Point defects in crystals that contain cobalt, with distance to the site's neighbours and change in volume per atom

Below are 9 point defects in crystals that contain cobalt, each with its distance to the site's neighbours and change in volume per atom as calculated with SevenNet-l3i5 in SevenNet 0.13.0.

```
crystal      crystal structure                                                               defect  mean distance to neighbours (Å)  change in volume (%)
Al7Co                     P2/m                                                             7.14% Ge                            2.892                  1.34
HfCoPt6                 P4/mmm                                           Au-doped, cell of 32 atoms                            2.848                  1.31
Al6CoNi                  P-6m2                                           Pt-doped, cell of 32 atoms                            2.673                  1.19
Al2CoNi                   Cmmm  Zn-doped, +0.5% biaxial strain in the (001) plane, cell of 32 atoms                            2.698                  1.10
NbCoPb            half-Heusler                                           Zr-doped, cell of 24 atoms                            2.654                  0.78
Fe6Co3Ni2Pd               Cmmm                                                             16.7% Ru                            2.543                  0.71
FeCo2O4                   Imma                                                             12.5% Mn                            2.024                  0.30
Co5Ni4Pd                  P3m1                                                             8.33% Fe                            2.506                  0.14
Co                         fcc                                                             6.25% Ni                            2.481                 −0.91
```

Crystals with a larger change in volume per atom mostly have a larger distance to the site's neighbours too. Compare Pt-doped Al6CoNi and Zn-doped Al2CoNi. The change in volume per atom of Pt-doped Al6CoNi is larger, 1.19 % against 1.10 %, but its distance to the site's neighbours is smaller: 2.673 Å against 2.698 Å. The change in volume per atom ranges from −0.91 % for Co with 6.25% Ni up to 1.34 % for Al7Co with 7.14% Ge. Split the table: 3 crystals contain aluminium. Their mean change in volume per atom is 1.21 %, against 0.39 % for the rest.